Table lists 11 crystals of space group P-6 that contain germanium with lattice parameter a, Poisson's ratio, transverse speed of sound and Young's modulus, calculated with SevenNet-l3i5 in SevenNet 0.13.0.

| crystal | a (Å) | Poisson's ratio | transverse speed of sound (km/s) | Young's modulus (GPa) |
|---|---|---|---|---|
| Ge3Sn3N8 | 8.5521 | 0.30 | 3.07 | 134.4 |
| Fe3Rh3Si2Ge | 6.4350 | 0.38 | 2.23 | 110.6 |
| Zr3Co3Si2Ge | 6.4220 | 0.34 | 2.86 | 156.2 |
| Fe3Rh3SiGe2 | 6.4205 | 0.39 | 2.20 | 113.7 |
| Zr3Co3SiGe2 | 6.3946 | 0.34 | 2.77 | 154.3 |
| Hf3Co3Si2Ge | 6.3720 | 0.35 | 2.37 | 160.3 |
| Hf3Co3SiGe2 | 6.3402 | 0.34 | 2.29 | 154.4 |
| Nb3Co3Si2Ge | 6.2309 | 0.34 | 3.04 | 193.8 |
| Ni3Pd3Si2Ge | 6.1557 | 0.39 | 2.22 | 119.8 |
| Ta3Co3SiGe2 | 6.1208 | 0.37 | 2.13 | 146.0 |
| Ti3Co3SiGe2 | 6.1027 | 0.34 | 2.89 | 151.4 |

The largest lattice parameter a belongs to Ge3Sn3N8 (8.5521 Å) and the smallest to Ti3Co3SiGe2 (6.1027 Å). No clear relation between Young's modulus and lattice parameter a in this table. Lattice parameter a along the group: Ti3Co3SiGe2 6.1027 Å, Zr3Co3SiGe2 6.3946 Å, Hf3Co3SiGe2 6.3402 Å. Not monotonic.